# Point defects in crystals that contain carbon: distance to the site's neighbours and change in volume per atom

Set out below are the distance to the site's neighbours and change in volume per atom of 10 point defects in crystals that contain carbon. Every value was calculated with UPET, using PET-OMat-S.

```
crystal   crystal structure                                                               defect  mean distance to neighbours (Å)  change in volume (%)
VInC2                   R3m                                                              7.14% P                            2.444                   3.5
ZrV2CN2                P3m1                                                              12.5% S                            2.431                   4.8
ZrTiCN                  R3m                                                             14.3% Sn                            2.267                   2.0
Si5C3                 P-43m                                           Mn-doped, cell of 32 atoms                            2.190                  −0.4
TiTaC2                 Pmmn                                            V-doped, cell of 32 atoms                            2.180                  −0.6
SiC                     R3m                                                             3.12% Li                            2.094                   0.6
CdCO3                  R-3c                                                             16.7% Ga                            2.059                  −4.1
Nb2Cr2CN               P4mm                                           Fe-doped, cell of 24 atoms                            1.938                  −0.1
C                   diamond  As-doped, +0.5% biaxial strain in the (111) plane, cell of 32 atoms                            1.782                   2.2
KSrCO3F               P-6m2                                            P-doped, cell of 42 atoms                            1.774                   4.3
```

Within this table, the distance to the site's neighbours and the change in volume per atom show no clear relation to one another. No crystal in the table exceeds VInC2 with 7.14% P in distance to the site's neighbours (2.444 Å), and none falls below P-doped KSrCO3F (1.774 Å).